The table below lists the maximum gap near the Fermi level, maximum atomic spin moment and distance to the site's neighbours of 16 point defects in crystals that contain tantalum, all calculated with r2SCAN in the unnamed plane-wave code.

| crystal | crystal structure | defect | max. gap near the Fermi level (eV) | max. spin moment of an atom (μB) | mean distance to neighbours (Å) |
|---|---|---|---|---|---|
| Ta2VO6 | P4_2/mnm | F-doped, cell of 36 atoms | 0.280 | 2.24 | 2.19 |
| Ta3N5 | Cmcm | Re-doped, cell of 48 atoms | 0.773 | 0.88 | 2.07 |
| Ta2O5 | Pmmn | 5% As | 1.016 | 0.45 | 2.41 |
| TaBiO4 | P-1 | P-doped, cell of 24 atoms | 1.194 | 0.54 | 2.52 |
| Ta3NbN4O4 | Cm | 25% C | 1.209 | 0.37 | 2.00 |
| MgTa2O6 | P4_2/mnm | Cu-doped, cell of 36 atoms | 1.423 | 0.71 | 2.10 |
| Ta2NiO6 | P4_2/mnm | Al-doped, cell of 36 atoms | 1.818 | 1.56 | 1.96 |
| TaNb2VO10 | Amm2 | 12.5% Ti | 1.962 | 0.16 | 1.88 |
| Sr4TaAlO8 | C2/m | 6.25% N | 2.081 | 0.62 | 2.05 |
| YTaO4 | C2/c | 25% Mo | 2.389 | 0.55 | 1.87 |
| TaNbO5 | P1 | Ti-doped, cell of 42 atoms | 3.061 | 0.10 | 1.92 |
| K3TaO8 | I-42m | Ti-doped, cell of 48 atoms | 3.075 | 0.11 | 1.99 |
| CaTa4O11 | P6_322 | Hf-doped, cell of 32 atoms | 3.303 | 0.41 | 2.07 |
| Li2TaNbO6 | R3 | Hf-doped, cell of 40 atoms | 3.893 | 0.16 | 2.07 |
| TaInO4 | P2/c | 25% Zn | 4.221 | 0.12 | 2.12 |
| ScTaO4 | P2/c | 25% Hf | 4.491 | 0.16 | 2.09 |

There is a rough trend that the maximum gap near the Fermi level is smaller where the maximum atomic spin moment is larger. The trend breaks for Al-doped Ta2NiO6 and Ta2O5 with 5% As. Al-doped Ta2NiO6 has a maximum atomic spin moment of 1.56 μB and Ta2O5 with 5% As one of 0.45 μB, yet the maximum gap near the Fermi level is 1.818 eV for Al-doped Ta2NiO6 and 1.016 eV for Ta2O5 with 5% As, so larger for Al-doped Ta2NiO6. Sr4TaAlO8 with 6.25% N and Ta3NbN4O4 with 25% C also go against the trend: the maximum atomic spin moment of Sr4TaAlO8 with 6.25% N is larger (0.62 μB against 0.37 μB), yet its maximum gap near the Fermi level is larger (2.081 eV against 1.209 eV). In terms of maximum atomic spin moment, Ti-doped TaNbO5 sits at the low end with 0.10 μB and F-doped Ta2VO6 at the high end with 2.24 μB.